### Poisson's ratio, elastic constant C11 and density for a set of crystals that contain tellurium

Below are the Poisson's ratio, elastic constant C11 and density of 6 crystals that contain tellurium. All values come from calculations with PBE in GPAW 26.7.0.

| crystal | structure | Poisson's ratio | C11 (GPa) | density (g/cm³) |
|---|---|---|---|---|
| RuTe2 | Pa-3 | 0.2217 | 248.6 | 8.84 |
| SnPb3Te4 | P4/mmm | 0.2377 | 72.2 | 7.50 |
| MgCdTe2 | P3m1 | 0.3331 | 52.3 | 4.63 |
| MgTe | wurtzite | 0.3425 | 51.6 | 3.66 |
| Cd4TeSe3 | P-43m | 0.3450 | 54.5 | 5.44 |
| LuTe | rock salt | 0.3844 | 167.0 | 9.11 |

Crystals with a higher density tend to have a higher elastic constant C11 as well, though not without exception. The trend does not hold for LuTe and RuTe2. Although LuTe has the higher density, 9.11 g/cm³ compared with 8.84 g/cm³, its elastic constant C11 of 167.0 GPa is lower than that of RuTe2, 248.6 GPa. The density ranges from 3.66 g/cm³ for MgTe to 9.11 g/cm³ for LuTe.